Computed band gap and ionisation energy for films with (110) faces

For 9 films with (110) faces I calculated band gap and ionisation energy with PBE0@PBE. The runs were done in GPAW, and the results are in the table. The input structures are r2SCAN-relaxed.

```
crystal,crystal structure,film,band gap (eV),ionisation energy (eV)
Cs3AlF6(110),Fm-3m,6.5 Å,7.50,8.359
Li3ICl2(110),I4/mmm,11.0 Å,6.48,7.437
CdSe(110),zinc blende,10.8 Å,2.69,6.613
Al2InN3(110),Cmc2_1,9.8 Å,3.48,6.606
Ba2YTaO6(110),Fm-3m,6.0 Å,4.32,6.518
MgO(110),rock salt,14.9 Å,4.50,6.381
MgTe(110),rock salt,12.5 Å,1.96,5.619
SnC(110),zinc blende,"5.3 Å, H-capped",3.76,5.512
Al3SbAs2(110),–,"12 Å, Sb at the surface",1.71,5.451
```

- The ionisation energy of Cs3AlF6(110) is the highest in the set (8.359 eV), and that of Al3SbAs2(110) is the lowest (5.451 eV).
- In most cases, the crystal with the larger band gap also has the higher ionisation energy.
- MgO(110) goes against this: its band gap is larger than that of CdSe(110) (4.50 eV against 2.69 eV), yet its ionisation energy is lower (6.381 eV against 6.613 eV).